Crystals of three elements: band gaps

For 10 crystals of three elements I ran HSE03 calculations in the unnamed plane-wave code. The table shows the resulting band gaps. The structures were relaxed beforehand with PBEsol, not with the method used for these values. I didn't compute the mean atomic mass. It is simply worked out from the formula.

```
crystal         band gap (eV)  mean atomic mass (u)
LiMg2O4 (Imma)          0.000                  17.1
CaRuO3 (Cmcm)           0.000                  37.8
Sn2Bi2Te5 (Cm)          0.000                 143.7
Pb2Bi2Te5 (Cm)          0.284                 163.4
Ge2Bi2Te5 (Cm)          0.426                 133.5
In2AsP (R3m)            0.665                  83.9
NaLiSe2 (P3m1)          1.063                  47.0
ZnCdO2 (P-4m2)          1.252                  52.4
MgCd4O5 (Cm)            1.289                  55.4
LaScO3 (P3m1)           4.901                  46.4
```

Replacing one element by the next one down its group (Ge2Bi2Te5 0.426 eV, Sn2Bi2Te5 0.000 eV, Pb2Bi2Te5 0.284 eV) doesn't shift the band gap the same way every time. I can't see any clear relation between the mean atomic mass and the band gap in this table. NaLiSe2 and LaScO3 are a good example that a similar mean atomic mass doesn't mean a similar band gap. The mean atomic mass values are 47.0 u and 46.4 u, the band gap values 1.063 eV and 4.901 eV.